### The maximum shift of a host atom and outward shift of the neighbours of point defects in crystals that contain hafnium

The 10 point defects in crystals that contain hafnium in the following table are characterised by their maximum shift of a host atom and outward shift of the neighbours, each value being the result of a calculation with PBE+D3(BJ) in the unnamed code.

```json
[
  {"crystal": "Hf3Se5S", "crystal structure": "P3m1", "defect": "Hf vacancy (site 3 of 3), cell of 62 atoms", "max. shift of a host atom (Å)": 0.070, "mean outward shift of neighbours (Å)": -0.043},
  {"crystal": "Hf2TeSe2S", "crystal structure": "Pm", "defect": "S-on-Se antisite (site 2 of 2), cell of 24 atoms", "max. shift of a host atom (Å)": 0.023, "mean outward shift of neighbours (Å)": -0.017},
  {"crystal": "ZrHf3Se3S5", "crystal structure": "Cm", "defect": "Se vacancy (site 1 of 3), cell of 23 atoms", "max. shift of a host atom (Å)": 0.060, "mean outward shift of neighbours (Å)": 0.036},
  {"crystal": "Hf3TeSe4S", "crystal structure": "P3m1", "defect": "Se vacancy (site 2 of 4), cell of 35 atoms", "max. shift of a host atom (Å)": 0.043, "mean outward shift of neighbours (Å)": 0.043},
  {"crystal": "ZrHfTe2Se2", "crystal structure": "P3m1", "defect": "Se vacancy (next to 3 Zr), cell of 23 atoms", "max. shift of a host atom (Å)": 0.062, "mean outward shift of neighbours (Å)": 0.061},
  {"crystal": "HfBrN", "crystal structure": "Pmmn", "defect": "Hf vacancy, cell of 23 atoms", "max. shift of a host atom (Å)": 0.143, "mean outward shift of neighbours (Å)": 0.109},
  {"crystal": "HfSn3S8", "crystal structure": "Cm", "defect": "S vacancy (site 1 of 8), cell of 47 atoms", "max. shift of a host atom (Å)": 0.273, "mean outward shift of neighbours (Å)": 0.237},
  {"crystal": "Hf3TaTeSe7", "crystal structure": "P3m1", "defect": "Se vacancy (site 1 of 7), cell of 35 atoms", "max. shift of a host atom (Å)": 0.294, "mean outward shift of neighbours (Å)": 0.274},
  {"crystal": "HfNCl", "crystal structure": "R-3m", "defect": "Cl-on-N antisite, +1.6% biaxial strain in the (0001) plane, cell of 24 atoms", "max. shift of a host atom (Å)": 0.332, "mean outward shift of neighbours (Å)": 0.309},
  {"crystal": "HfNbS4", "crystal structure": "P-3m1", "defect": "S vacancy (next to 3 Nb), cell of 23 atoms", "max. shift of a host atom (Å)": 0.361, "mean outward shift of neighbours (Å)": 0.330}
]
```

The maximum shift of a host atom broadly follows the outward shift of the neighbours, so that crystals whose outward shift of the neighbours is larger tend to have a maximum shift of a host atom that is larger too. A departure from this tendency is seen for the Se vacancy in Hf3TeSe4S and the Hf vacancy in Hf3Se5S. Of the two, the Se vacancy in Hf3TeSe4S has the larger outward shift of the neighbours, 0.043 Å compared with -0.043 Å, whereas its maximum shift of a host atom, 0.043 Å, is smaller than the 0.070 Å of the Hf vacancy in Hf3Se5S. The 6 crystals that contain selenium have a mean maximum shift of a host atom of 0.092 Å, whereas the others average 0.277 Å. Of the crystals listed, the S vacancy in HfNbS4 has the largest maximum shift of a host atom, 0.361 Å, and the S-on-Se antisite in Hf2TeSe2S the smallest, at 0.023 Å.